The table below lists the density, elastic constant C33 and longitudinal speed of sound of 7 crystals that contain molybdenum, all calculated with MACE-MPA-0 in MACE 0.3.16.

| crystal | density (g/cm³) | C33 (GPa) | longitudinal speed of sound (km/s) |
|---|---|---|---|
| FeMoSbP (P3m1) | 8.09 | 195 | 4.904 |
| NiMo2 (I4/mcm) | 9.99 | 343 | 5.447 |
| Hf3Nb2MoN6 (P-3m1) | 11.03 | 323 | 5.951 |
| TiCo3Ru3Mo (P-4m2) | 9.85 | 324 | 6.068 |
| FeMoP2 (P-3m1) | 6.92 | 411 | 7.155 |
| CoMoB (P-62m) | 8.99 | 431 | 7.579 |
| WMoO6 (P4/mmm) | 5.44 | 519 | 8.007 |

- There is a clear tendency here for a higher longitudinal speed of sound to come with a higher elastic constant C33.
- Hf3Nb2MoN6 and NiMo2 go against this trend. Hf3Nb2MoN6 has the higher longitudinal speed of sound (5.951 km/s against 5.447 km/s), yet its elastic constant C33 is lower, at 323 GPa against 343 GPa.
- No crystal in the table exceeds the elastic constant C33 of WMoO6, at 519 GPa, and none falls below that of FeMoSbP, at 195 GPa.